Table of effective hole mass, effective electron mass and minimum direct gap for crystals that contain aluminium

The table lists the effective hole mass, effective electron mass and minimum direct gap of 11 crystals that contain aluminium, calculated with WC in GPAW. Structural relaxation preceded these calculations and used r2SCAN. The mean atomic mass is not a calculated result but follows from the formula.

| crystal | structure | hole mass (mₑ) | electron mass (mₑ) | minimum direct gap (eV) | mean atomic mass (u) |
|---|---|---|---|---|---|
| AlGaAg2Te4 | I-4 | 0.163 | 0.07 | 0.611 | 102.9 |
| AlGaAg2Se4 | I-4 | 0.237 | 0.09 | 0.668 | 78.5 |
| Al3GaSb2As2 | Pm | 0.147 | 0.07 | 0.304 | 68.0 |
| Al2SbAs | Pmn2_1 | 0.334 | 0.34 | 0.840 | 62.7 |
| AlGaAg2S4 | I-4 | 0.575 | 0.18 | 1.398 | 55.1 |
| AlGaAg2S4 | I-42m | 0.416 | 0.17 | 0.967 | 55.1 |
| AlInP2 | P-4m2 | 0.247 | 0.21 | 1.312 | 50.9 |
| Al2Ga6AsP7 | P3m1 | 0.312 | 0.29 | 1.268 | 47.8 |
| Al4As3P | Pmm2 | 0.277 | 0.30 | 1.297 | 45.5 |
| AlB2SbP2 | P3m1 | 0.284 | 0.36 | 0.658 | 38.7 |
| Sc5AlN6 | R32 | 0.381 | 0.44 | 1.611 | 28.0 |

Where the mean atomic mass is higher, the effective electron mass is usually smaller. Compared with AlInP2, Al2SbAs has the higher mean atomic mass (62.7 u against 50.9 u) and still the larger effective electron mass (0.34 mₑ against 0.21 mₑ).